The table reports density of states near the Fermi level and maximum atomic spin moment for 10 films with (100) faces. These values were not measured but calculated, with PBE in SIESTA. The crystal structures had previously been relaxed with PBEsol.

| crystal | crystal structure | film | DOS within 0.2 eV of the Fermi level (states/eV per atom) | max. spin moment of an atom (μB) |
|---|---|---|---|---|
| FeCoB2(100) | Pmn2_1 | 9.0 Å | 0.584 | 2.2 |
| MoO2(100) | P4_2/mnm | 11.5 Å | 0.759 | 1.3 |
| CoNiPt(100) | P4/nmm | 3.9 Å | 1.345 | 2.0 |
| MnAs(100) | Pnma | 8.1 Å | 0.559 | 3.5 |
| Ni3Pd2(100) | – | 7 Å, Pd at the surface | 1.639 | 0.8 |
| CaMn2Ge2(100) | I4/mmm | 3.9 Å | 0.679 | 3.4 |
| Co3Pd(100) | Imm2 | 5.1 Å | 1.217 | 2.0 |
| CaMnBi2(100) | P4/nmm | 9.0 Å | 0.605 | 3.5 |
| LiMnAs(100) | P4/nmm | 9.6 Å | 0.512 | 3.3 |
| Co2PtIr(100) | I-4m2 | 5.5 Å | 1.726 | 1.9 |

For the remaining crystals the mean maximum atomic spin moment is 1.7 μB, whereas for the 4 crystals that contain manganese it is 3.4 μB. Across the table, a larger maximum atomic spin moment mostly coincides with a lower density of states near the Fermi level. The tendency does not hold for CaMnBi2(100) and LiMnAs(100). With a maximum atomic spin moment of 3.5 μB, CaMnBi2(100) exceeds LiMnAs(100) (3.3 μB), but its density of states near the Fermi level, 0.605 states/eV per atom, is higher than that of LiMnAs(100), 0.512 states/eV per atom. A further exception is given by CoNiPt(100) and MoO2(100): CoNiPt(100) has the larger maximum atomic spin moment (2.0 μB against 1.3 μB), yet its density of states near the Fermi level of 1.345 states/eV per atom is higher than that of MoO2(100) (0.759 states/eV per atom).